Calculations with PET-OMAD-S+D3(BJ) in UPET 0.3.1 supplied the isotopically pure lattice thermal conductivity at 300 K, formation energy, lattice parameter a and density for the 6 crystals of space group Imm2 listed here.

| crystal | lattice thermal conductivity at 300 K, single isotopes (W/(m K)) | formation energy (eV/atom) | a (Å) | density (g/cm³) |
|---|---|---|---|---|
| Zn3Te2Se | 12.41 | -0.3985 | 4.145 | 5.8 |
| AlGaInSb3 | 9.80 | -0.0192 | 4.363 | 5.4 |
| AlGaInAs3 | 13.95 | -0.2363 | 4.060 | 5.1 |
| AlGaInP3 | 30.04 | -0.3317 | 3.911 | 4.0 |
| Al2InP3 | 26.71 | -0.3897 | 3.921 | 3.4 |
| Al2GaP3 | 38.04 | -0.4634 | 3.829 | 3.0 |

The isotopically pure lattice thermal conductivity at 300 K ranges from 9.80 W/(m K) for AlGaInSb3 to 38.04 W/(m K) for Al2GaP3. In this set, lattice parameter a and isotopically pure lattice thermal conductivity at 300 K rank the crystals in strictly opposite sequence. Replacing one element by its heavier neighbours in the same group lowers the isotopically pure lattice thermal conductivity at 300 K each time: AlGaInP3 30.04 W/(m K), AlGaInAs3 13.95 W/(m K), AlGaInSb3 9.80 W/(m K).